# Formation energy, mean nearest-neighbour distance and density of states near the Fermi level of crystals of three elements

Given below: formation energy, mean nearest-neighbour distance and density of states near the Fermi level of 11 crystals of three elements. All values were calculated with PBEsol, using Quantum ESPRESSO.

```
crystal          structure  formation energy (eV/atom)  mean nearest-neighbour distance (Å)  DOS within 0.2 eV of the Fermi level (states/eV per atom)
LiVO2                 R-3m                      -2.330                                2.007                                                      0.531
CsMoF3    cubic perovskite                      -1.863                                2.405                                                      0.294
HfNb3N4              P-6m2                      -1.483                                2.195                                                      0.189
TiMoN2               P-3m1                      -1.204                                2.129                                                      0.270
Hf2Nb3C5              R-3m                      -0.808                                2.244                                                      0.303
YScIr4               F-43m                      -0.742                                2.768                                                      0.624
LaScIr4              F-43m                      -0.635                                2.798                                                      0.605
LaZnGa               P-6m2                      -0.515                                2.799                                                      0.916
Zr2ZnPd             P4/mmm                      -0.452                                2.855                                                      0.820
Ti2GaMo             P4/mmm                      -0.417                                2.700                                                      0.641
AlCd2Ni                 Pm                      -0.068                                2.532                                                      0.418
```

In most cases, the crystal with the larger mean nearest-neighbour distance also has the higher density of states near the Fermi level. This does not hold for CsMoF3 and LiVO2. The mean nearest-neighbour distance of CsMoF3, 2.405 Å, exceeds the 2.007 Å of LiVO2, but the density of states near the Fermi level of CsMoF3 is lower: 0.294 states/eV per atom against 0.531 states/eV per atom. Zr2ZnPd has the largest mean nearest-neighbour distance in the table, 2.855 Å, and LiVO2 the smallest, 2.007 Å.